Below are the minimum direct gap and effective electron mass of 6 crystals of three elements. All values were calculated with PBE in CP2K 2026.2. The geometries used here came from an earlier relaxation with rVV10.

```
crystal          minimum direct gap (eV)  electron mass (mₑ)
CrMoO6 (P2_1/m)                    1.612                1.76
CrMo3O12 (Pm)                      1.306                1.63
WMoTe4 (P-6m2)                     0.848                0.82
GaSBr (Pmmn)                       1.492                0.68
WMoO6 (P2_1/m)                     2.171                0.59
BaSnO2 (Cmc2_1)                    1.312                0.50
```

The smallest minimum direct gap in the table belonged to WMoTe4 (0.848 eV), the largest to WMoO6 (2.171 eV). We saw no clear link between the minimum direct gap and the effective electron mass of these crystals. CrMo3O12 and BaSnO2 had nearly the same minimum direct gap, 1.306 eV and 1.312 eV, but clearly different effective electron mass: 1.63 mₑ against 0.50 mₑ.